The density of states near the Fermi level and volume per atom shown below for 13 crystals that contain arsenic were calculated with PBE, with every run done in GPAW.

\begin{tabular}{lrrr}
\hline
crystal & structure & DOS within 0.2 eV of the Fermi level (states/eV per atom) & volume per atom (Å³) \\
\hline
Ta2AsP & Imm2 & 0.140 & 16.8 \\
KCu4As2 & R-3m & 0.287 & 18.6 \\
TaNbBiAs & Imm2 & 0.296 & 20.4 \\
BaPd2AsP & P4mm & 0.320 & 21.9 \\
CdPd5As & P4/mmm & 0.365 & 16.6 \\
MgSiAs2 & R-3m & 0.422 & 19.3 \\
SnPbBiAs & R3m & 0.435 & 36.4 \\
ZrAs & rock salt & 0.517 & 20.4 \\
Mn2As & P4/nmm & 0.517 & 13.8 \\
Cu2AuAsSe3S & Cm & 0.556 & 22.9 \\
InAs & rock salt & 0.598 & 23.6 \\
AlCo2Ag2As & P3m1 & 0.737 & 15.4 \\
MnWAs & P4/nmm & 0.986 & 14.2 \\
\hline
\end{tabular}

Of all the crystals in the table, SnPbBiAs has the largest volume per atom (36.4 Å³) and Mn2As has the smallest volume per atom (13.8 Å³). We see no consistent pattern linking density of states near the Fermi level to volume per atom among these crystals.